### Table of densities of states near the Fermi level for a set of crystals of two elements

For this screening we calculated the densities of states near the Fermi level of 9 crystals of two elements using r2SCAN as implemented in VASP 6.6.1, and the results are collected in the table. The geometries used here come from an earlier relaxation with PBEsol. One column, the mean atomic mass, is simply worked out from the formula rather than calculated.

```json
[
  {"crystal": "Ni2Pt3 (P-3m1)", "mean atomic mass (u)": 140.53, "DOS within 0.2 eV of the Fermi level (states/eV per atom)": 1.743},
  {"crystal": "In4Ag (I4_1/a)", "mean atomic mass (u)": 113.43, "DOS within 0.2 eV of the Fermi level (states/eV per atom)": 0.424},
  {"crystal": "CoRu2 (P-3m1)", "mean atomic mass (u)": 87.02, "DOS within 0.2 eV of the Fermi level (states/eV per atom)": 0.937},
  {"crystal": "Ta3B4 (Immm)", "mean atomic mass (u)": 83.73, "DOS within 0.2 eV of the Fermi level (states/eV per atom)": 0.244},
  {"crystal": "NiRu (P-3m1)", "mean atomic mass (u)": 79.88, "DOS within 0.2 eV of the Fermi level (states/eV per atom)": 1.306},
  {"crystal": "HfSi2 (Cmcm)", "mean atomic mass (u)": 78.22, "DOS within 0.2 eV of the Fermi level (states/eV per atom)": 0.203},
  {"crystal": "InN (WC type)", "mean atomic mass (u)": 64.41, "DOS within 0.2 eV of the Fermi level (states/eV per atom)": 0.080},
  {"crystal": "CoCu3 (P4/mmm)", "mean atomic mass (u)": 62.39, "DOS within 0.2 eV of the Fermi level (states/eV per atom)": 0.476},
  {"crystal": "Ca2Ge (P6_3/mmc)", "mean atomic mass (u)": 50.93, "DOS within 0.2 eV of the Fermi level (states/eV per atom)": 0.062}
]
```

Ni2Pt3 stands out with the highest density of states near the Fermi level in the table (1.743 states/eV per atom), and Ca2Ge has the lowest density of states near the Fermi level (0.062 states/eV per atom). The mean atomic mass and the density of states near the Fermi level follow each other fairly well. A higher mean atomic mass usually means a higher density of states near the Fermi level. An exception to this trend shows up with In4Ag and NiRu. Although In4Ag has the higher mean atomic mass of the two (113.43 u against 79.88 u), its density of states near the Fermi level is lower, at 0.424 states/eV per atom against 1.306 states/eV per atom.